Calculations with MACE-MPA-0 in MACE 0.3.16 were carried out for 10 films that contain aluminium, and the resulting surface energy and mean nearest-neighbour distance are collected below.

```json
[
  {"crystal": "Al4GaAs5(100)", "crystal structure": "Imm2", "film": "6.1 Å", "surface energy (J/m²)": 0.638, "mean nearest-neighbour distance (Å)": 2.445},
  {"crystal": "AlGa3In2N6(10-10)", "crystal structure": "P31m", "film": "9.9 Å", "surface energy (J/m²)": 1.371, "mean nearest-neighbour distance (Å)": 1.944},
  {"crystal": "AlInSbAs(11-20)", "crystal structure": "R3m", "film": "7.9 Å", "surface energy (J/m²)": 0.251, "mean nearest-neighbour distance (Å)": 2.660},
  {"crystal": "Hf2Al3Cu(010)", "crystal structure": "Cm", "film": "4.3 Å", "surface energy (J/m²)": 1.478, "mean nearest-neighbour distance (Å)": 2.688},
  {"crystal": "GaAlP2(11-20)", "crystal structure": "P3m1", "film": "11.7 Å", "surface energy (J/m²)": 0.738, "mean nearest-neighbour distance (Å)": 2.349},
  {"crystal": "MnAlGe(100)", "crystal structure": "P4/nmm", "film": "9.6 Å", "surface energy (J/m²)": 1.423, "mean nearest-neighbour distance (Å)": 2.483},
  {"crystal": "Al2CoNi(110)", "crystal structure": "P4/mmm", "film": "4.0 Å", "surface energy (J/m²)": 1.911, "mean nearest-neighbour distance (Å)": 2.465},
  {"crystal": "AlFe2Co(110)", "crystal structure": "P4/mmm", "film": "5.7 Å", "surface energy (J/m²)": 1.945, "mean nearest-neighbour distance (Å)": 2.426},
  {"crystal": "Al3BP4(010)", "crystal structure": "Cm", "film": "7.4 Å", "surface energy (J/m²)": 0.571, "mean nearest-neighbour distance (Å)": 2.160},
  {"crystal": "LaAlO3(11-20)", "crystal structure": "R-3c", "film": "10.7 Å", "surface energy (J/m²)": 1.139, "mean nearest-neighbour distance (Å)": 1.986}
]
```

- The highest surface energy in the table is found for AlFe2Co(110) (1.945 J/m²), the lowest for AlInSbAs(11-20) (0.251 J/m²).
- No clear relation between the mean nearest-neighbour distance and the surface energy is found in this table.
- A similar mean nearest-neighbour distance does not imply a similar surface energy: AlInSbAs(11-20) and Hf2Al3Cu(010), with 2.660 Å and 2.688 Å, have a surface energy of 0.251 J/m² and 1.478 J/m², respectively.